# Calculated transverse speed of sound and bulk modulus of crystals that contain tellurium

Each row of the table is one of 7 crystals that contain tellurium. The columns give the transverse speed of sound and bulk modulus from PET-OMat-S calculations. UPET was used for all of them.

```
crystal      structure  transverse speed of sound (km/s)  bulk modulus (GPa)
MgZnCd4Te6          Cm                               1.6               35.76
Cd6Te3Se2S        P31m                               1.6               39.71
ZnTe               R3m                               1.9               40.78
Li8Te3S          Pm-3m                               2.5               29.97
Pb4TeS3          Pm-3m                               1.8               47.11
MgZnCd2TeS3         P1                               2.1               50.30
Al4Te3S          Pm-3m                               2.3               47.14
```

The bulk modulus is highest for MgZnCd2TeS3 (50.30 GPa). It is lowest for Li8Te3S (29.97 GPa). There is no clear tendency linking the transverse speed of sound to the bulk modulus here.